### Crystals that contain gallium: minimum direct gaps

The table lists the minimum direct gaps of 9 crystals that contain gallium, calculated with PBE+D3(BJ) in GPAW. The crystal structures had previously been relaxed with PBE. The mean atomic mass needs no calculation beyond the formula itself.

```
crystal                mean atomic mass (u)  minimum direct gap (eV)
GaInN2 (Cm)                           53.14                     0.38
GaN (zinc blende)                     41.87                     1.65
Ga3SbAsP (Cm)                         72.80                     0.15
GaAlP2 (P-4m2)                        39.66                     1.76
AlGa5P6 (Cm)                          46.79                     1.70
GaAlP2 (Pmn2_1)                       39.66                     1.55
GaAlP2 (P3m1)                         39.66                     1.57
Al2GaIn2P5 (Cm)                       50.82                     1.47
GaCuAsCl (I2_12_12_1)                 60.91                     0.34
```

Of all the entries, GaAlP2 (P-4m2) has the largest minimum direct gap, at 1.76 eV. The smallest is that of Ga3SbAsP, at 0.15 eV. Where the mean atomic mass is higher, the minimum direct gap is mostly smaller. The tendency does not hold for AlGa5P6 and GaAlP2 (Pmn2_1). Although AlGa5P6 has the higher mean atomic mass of the two (46.79 u, 39.66 u), its minimum direct gap of 1.70 eV is larger than the 1.55 eV of GaAlP2 (Pmn2_1). The 5 crystals that contain aluminium have a mean minimum direct gap of 1.61 eV. The others average 0.63 eV.